For 11 crystals that contain zinc, the table gives the effective electron mass and minimum direct gap as calculated with TASK in GPAW 26.7.0. The geometries come from an earlier relaxation with r2SCAN.

```
crystal	structure	electron mass (mₑ)	minimum direct gap (eV)
HfZnN2	R-3m	0.552	3.483
Zn2GeSnO6	R3	0.263	2.892
ZnPbSe2	Pmn2_1	0.529	2.705
Zn3TeS2	I-4m2	0.217	2.593
Zn4TeSe2S	Cm	0.177	2.485
ZnCdSeS	P3m1	0.196	2.287
Ca2ZnP2	I4/mmm	0.470	2.175
Zn2TeSe	P3m1	0.180	1.837
ZnP2	P2_1/c	0.360	1.344
Zn2CdTeSe2	P3m1	0.151	1.134
ZnHgSe2	Pmn2_1	0.098	1.025
```

The effective electron mass and the minimum direct gap tend to rise together. Compare ZnP2 with Zn4TeSe2S: the effective electron mass is 0.360 mₑ and 0.177 mₑ, so ZnP2 has the larger effective electron mass. The minimum direct gap of ZnP2 (1.344 eV) is nevertheless smaller than that of Zn4TeSe2S (2.485 eV).